Films with (001) faces: density of states near the Fermi level and mean nearest-neighbour distance

Listed here are 17 films with (001) faces together with their density of states near the Fermi level and mean nearest-neighbour distance, each obtained from a PBEsol calculation in the unnamed code.

```
crystal          crystal structure                    film  DOS within 0.2 eV of the Fermi level (states/eV per atom)  mean nearest-neighbour distance (Å)
NiPt3(001)                    C2/c                   6.6 Å                                                      1.778                                 2.63
Co4Ru(001)                    C2/m                   5.3 Å                                                      1.552                                 2.41
CoRu(001)                     Cmcm                  11.7 Å                                                      1.432                                 2.39
Hf2Cu(001)                  I4/mmm                  16.5 Å                                                      1.359                                 2.78
V3Cu2(001)                  I4/mmm                   6.9 Å                                                      1.276                                 2.54
AlGaPd16(001)                    –  8 Å, Ga at the surface                                                      1.232                                 2.65
FeCo2(001)                    Cmcm                   8.1 Å                                                      1.031                                 2.40
CoCu3(001)                    C2/c                   3.5 Å                                                      0.918                                 2.36
NiPd2RuGe2(001)              P-4m2                  12.8 Å                                                      0.899                                 2.47
Al3Fe2(001)                 I4/mmm                  14.2 Å                                                      0.820                                 2.41
LaMnSi2(001)                  Cmcm                  10.0 Å                                                      0.599                                 2.52
TiAl4Mo(001)                  C2/m                  12.1 Å                                                      0.466                                 2.64
BaPt4Si4(001)                 I4/m                   6.9 Å                                                      0.427                                 2.47
Ni2PdSi3(001)                    –  8 Å, Pd at the surface                                                      0.416                                 2.28
ThGe2(001)                    Cmcm                   7.9 Å                                                      0.393                                 2.71
RhGe(001)                     Pnma                   6.5 Å                                                      0.349                                 2.43
Cu2AgSn(001)                  Cmcm                  11.0 Å                                                      0.348                                 2.67
```

The largest mean nearest-neighbour distance in the set belongs to Hf2Cu(001) (2.78 Å), and the smallest belongs to Ni2PdSi3(001) (2.28 Å). Plotted against each other, the density of states near the Fermi level and the mean nearest-neighbour distance of these crystals scatter without a clear trend.